## Calculated shear modulus and transverse speed of sound for crystals of space group Amm2

Using UPET with PET-OMAD-S, we computed the shear modulus and transverse speed of sound of 10 crystals of space group Amm2. The table summarizes the results.

```
crystal      shear modulus (GPa)  transverse speed of sound (km/s)
InAuSn                       7.8                               0.9
GeSnSbCl                    20.5                               1.9
Al2In2SbAs3                 26.9                               2.4
Zr2GaBi                     36.1                               2.0
Ti10SiGe5                   71.3                               3.5
Hf2Ru3MoSi3                103.8                               3.1
Mo2Si3Ge                   150.1                               4.6
TaNb2V3N6                  181.8                               4.5
VW2CN2                     190.4                               3.8
TaVWN3                     191.8                               3.8
```

On the whole, entries whose shear modulus is higher also show a higher transverse speed of sound. TaVWN3 runs against this trend: its shear modulus is higher than that of Mo2Si3Ge (191.8 GPa against 150.1 GPa), yet its transverse speed of sound, at 3.8 km/s, is lower than the 4.6 km/s of Mo2Si3Ge. The highest transverse speed of sound in the table belongs to Mo2Si3Ge (4.6 km/s), the lowest to InAuSn (0.9 km/s).